### Calculated maximum gap near the Fermi level, change in volume per atom and distance to the site's neighbours of point defects in crystals that contain tin

For each of 12 point defects in crystals that contain tin the table gives maximum gap near the Fermi level, change in volume per atom and distance to the site's neighbours from r2SCAN calculations run in the unnamed code.

```
crystal     crystal structure                      defect  max. gap near the Fermi level (eV)  change in volume (%)  mean distance to neighbours (Å)
SnPb2TeSe2               Immm  Ga-doped, cell of 30 atoms                               0.324                   0.7                            3.084
ThPtSn           half-Heusler  La-doped, cell of 24 atoms                               0.826                   0.2                            3.030
ThPdSn           half-Heusler                    12.5% As                               0.361                  -1.1                            2.993
ZnSnP2                  I-42d                      10% Te                               0.744                   2.6                            2.815
Cu2ZnSnS4               I-42m  Ca-doped, cell of 32 atoms                               0.462                   1.5                            2.630
HfSn3S8                  R-3m   P-doped, cell of 48 atoms                               0.654                   0.6                            2.584
IrSnSe                 P2_1/c   P-doped, cell of 36 atoms                               0.225                  -1.1                            2.481
BaAu2SnS4              C222_1   V-doped, cell of 32 atoms                               0.585                  -0.9                            2.249
Zn3Al2SnO8                 Cm  Pb-doped, cell of 28 atoms                               0.977                   6.8                            2.191
MgCdSn2O6                  R3  Nb-doped, cell of 40 atoms                               2.548                   0.5                            2.024
SnO2                 P4_2/mnm  Ti-doped, cell of 24 atoms                               2.327                  -1.7                            1.985
HfSn3O8                  C222  Si-doped, cell of 48 atoms                               2.779                  -2.5                            1.855
```

Of all entries, Si-doped HfSn3O8 reaches the largest maximum gap near the Fermi level, 2.779 eV, while P-doped IrSnSe has the smallest maximum gap near the Fermi level, 0.225 eV. On the whole, the distance to the site's neighbours is smaller for crystals whose maximum gap near the Fermi level is larger. The tendency fails for La-doped ThPtSn compared with P-doped IrSnSe. Its maximum gap near the Fermi level is larger (0.826 eV against 0.225 eV), but its distance to the site's neighbours is larger (3.030 Å against 2.481 Å). If the table is split, the 4 crystals that contain oxygen come to a mean maximum gap near the Fermi level of 2.158 eV, the rest to 0.523 eV.